**Density of states near the Fermi level and defect formation energy across a set of point defects in crystals that contain cobalt**

Using VASP with PBEsol, I calculated the density of states near the Fermi level and defect formation energy of 11 point defects in crystals that contain cobalt, as listed below.

| crystal | crystal structure | defect | DOS within 0.4 eV of the Fermi level (states/eV per atom) | defect formation energy (eV) |
|---|---|---|---|---|
| Zr2TaCo2Si3 | Cmc2_1 | Si vacancy (site 3 of 3), cell of 47 atoms | 0.705 | 4.423 |
| CoPtO2 | R-3m | O vacancy, cell of 27 atoms | 0.363 | 3.421 |
| Ti3NbCo8 | P-4m2 | Ti vacancy (next to 12 Co and 4 Ti), cell of 23 atoms | 1.413 | 3.152 |
| Co3NiSi8 | Pmmm | Si interstitial, cell of 25 atoms | 0.196 | 3.021 |
| CoNiIrSi6 | Imm2 | Si vacancy (next to 1 Co, 1 Ir, 2 Ni and 6 Si), cell of 35 atoms | 0.322 | 2.256 |
| CoNi3Si8 | Pmmm | Si vacancy (next to 4 Ni), cell of 23 atoms | 0.261 | 1.586 |
| CoNiSi4 | C2/m | Ni-on-Si antisite (next to 1 Co and 3 Ni), cell of 36 atoms | 0.311 | 0.911 |
| ZrTiCoSi2 | I-4m2 | Si-on-Ti antisite, cell of 25 atoms | 0.799 | 0.751 |
| CoAuSi2 | Pmn2_1 | Si-on-Au antisite, cell of 32 atoms | 0.397 | 0.518 |
| Al2CoRh | P4/mmm | Rh-on-Co antisite, cell of 32 atoms | 0.368 | -0.837 |
| MnCoSb6 | C2/m | Co-on-Mn antisite, cell of 32 atoms | 0.403 | -0.947 |

In terms of density of states near the Fermi level, the Ti vacancy in Ti3NbCo8 was at the top with 1.413 states/eV per atom and the Si interstitial in Co3NiSi8 at the bottom with 0.196 states/eV per atom. In this table the density of states near the Fermi level and the defect formation energy showed no clear relation.